The table lists the electronic permittivity, density and minimum optical phonon frequency of 11 crystals of space group Immm, calculated with r2SCAN in the unnamed code.

\begin{tabular}{lrrr}
\hline
crystal & electronic relative permittivity & density (g/cm³) & min. optical phonon at Γ (cm⁻¹) \\
\hline
YSc2In2N5 & 8.698 & 6.3 & 100 \\
YGa2N3 & 8.474 & 6.6 & -272 \\
Hf3TiO8 & 4.952 & 8.2 & 61 \\
HfTiGe2O8 & 4.847 & 6.6 & 80 \\
Hf3PbO8 & 4.768 & 9.3 & 61 \\
Zr3SnO8 & 4.505 & 5.7 & 69 \\
Hf3GeO8 & 4.386 & 8.7 & 58 \\
Hf3SnO8 & 4.278 & 8.7 & 65 \\
Ge3SnO8 & 4.094 & 6.4 & 134 \\
KIn2Cl3 & 3.980 & 3.2 & -80 \\
SrCa2O3 & 3.525 & 3.8 & -191 \\
\hline
\end{tabular}

Across the table, the electronic permittivity gave no clear indication of the minimum optical phonon frequency. The minimum optical phonon frequency ranged from −272 cm⁻¹ for YGa2N3 to 134 cm⁻¹ for Ge3SnO8.

Any negative value in the table of phonon frequencies represented an imaginary frequency and showed that the structure was unstable in this form.